# Electron affinity and ionisation energy for a set of films that contain germanium

I ran PBEsol calculations in VASP 6.6.1 for 8 films that contain germanium, and the table below gives the electron affinity and ionisation energy that came out of them. The geometries come from an earlier relaxation with PBE, not from these calculations.

| crystal | crystal structure | film | electron affinity (eV) | ionisation energy (eV) |
|---|---|---|---|---|
| GeO2(0001) | P3_221 | 5.8 Å | 6.3 | 8.2 |
| Ge3N4(0001) | P6_3/m | 4.7 Å | 5.8 | 6.2 |
| Ge5Se4O6(0001) | – | 10 Å, Se at the surface | 5.3 | 5.4 |
| Si2Ge3Pb(11-20) | P3m1 | 8.3 Å | 4.6 | 4.7 |
| GeSn(110) | zinc blende | 6.6 Å, H-capped | 3.8 | 4.6 |
| SiGe2Sn(110) | I-42d | 8.3 Å, H-capped | 3.6 | 4.6 |
| GeSnN2(010) | Ima2 | 11.7 Å | 3.9 | 4.5 |
| SiGe2Pb3C6(10-10) | P31m | 5.2 Å | 4.4 | 4.5 |

Among the crystals that contain tin, of which there are 3, the mean ionisation energy comes to 4.6 eV. The other crystals have a mean of 5.8 eV. The electron affinity and the ionisation energy broadly go together here, so that a larger electron affinity usually comes with a higher ionisation energy. GeSnN2(010) and SiGe2Sn(110) go against the trend. With an electron affinity of 3.9 eV, GeSnN2(010) lies above SiGe2Sn(110) at 3.6 eV, while its ionisation energy is lower, at 4.5 eV against 4.6 eV.